Calculated mean nearest-neighbour distance and surface energy for films with (110) faces that contain nitrogen

This entry collects the mean nearest-neighbour distance and surface energy of 10 films with (110) faces that contain nitrogen. All values come from PET-OMat-S calculations run in UPET 0.3.1.

| crystal | crystal structure | film | mean nearest-neighbour distance (Å) | surface energy (J/m²) |
|---|---|---|---|---|
| HfTi2N3(110) | I4/mmm | 4.4 Å | 2.0990 | 1.2 |
| Ta2Nb3CN4(110) | I4/mmm | 6.6 Å | 2.1445 | 1.1 |
| ZrHfNbN3(110) | I4mm | 6.7 Å | 2.1996 | 1.1 |
| TiNbCN(110) | P4/mmm | 6.5 Å | 2.1290 | 1.1 |
| ScInN2(110) | P4/mmm | 9.2 Å | 2.2366 | 0.9 |
| ZrTi2CN2(110) | I4mm | 6.5 Å | 2.1150 | 1.2 |
| Sc4GaN5(110) | C2/m | 8.9 Å | 2.0589 | 2.3 |
| Ca2ZnN2(110) | I4/mmm | 10.0 Å | 2.0619 | 0.6 |
| Ga3AsN2(110) | Cmc2_1 | 10.3 Å | 2.0359 | 0.7 |
| ScAlGaN3(110) | I4mm | 6.5 Å | 2.0383 | 0.9 |

No crystal here exceeds Sc4GaN5(110) in surface energy, and none falls below Ca2ZnN2(110), whose value of 0.6 J/m² compares with 2.3 J/m² for Sc4GaN5(110). Across these crystals, knowing the surface energy says little about the mean nearest-neighbour distance.